Lattice thermal conductivity at 300 K, transverse speed of sound and elastic constant C12 of crystals that contain caesium

Below are 11 crystals that contain caesium with their lattice thermal conductivity at 300 K, transverse speed of sound and elastic constant C12, each calculated with PBEsol using GPAW 26.7.0.

```
crystal           structure  lattice thermal conductivity at 300 K (W/(m K))  transverse speed of sound (km/s)  C12 (GPa)
CsMgF3     cubic perovskite                                              3.6                             2.919       51.4
CsCaF3     cubic perovskite                                              2.4                             2.642       26.6
Cs2NaInF6             Fm-3m                                              1.1                             2.016       26.1
CsScSe2                R-3m                                              2.6                             2.281       21.8
CsYSe2                 R-3m                                              2.5                             2.151       19.6
CsLaSe2                R-3m                                              1.9                             1.925       19.6
CsCdP                P4/nmm                                              2.4                             1.754       11.2
CsLiSe               P4/nmm                                              1.3                             1.736       10.0
Cs2PtCl6              Fm-3m                                              0.5                             1.277        8.3
CsLiTe               P4/nmm                                              1.2                             1.496        8.1
CsKS                 P4/nmm                                              0.7                             1.547        6.8
```

The lattice thermal conductivity at 300 K ranges from 0.5 W/(m K) for Cs2PtCl6 to 3.6 W/(m K) for CsMgF3. Crystals with a higher lattice thermal conductivity at 300 K mostly have a higher transverse speed of sound. CsCdP runs against this: its lattice thermal conductivity at 300 K is higher than that of Cs2NaInF6 (2.4 W/(m K) against 1.1 W/(m K)), but its transverse speed of sound is lower (1.754 km/s against 2.016 km/s). The lattice thermal conductivity at 300 K decreases at every step of the series CsScSe2 2.6 W/(m K), CsYSe2 2.5 W/(m K), CsLaSe2 1.9 W/(m K), where one element moves down a group.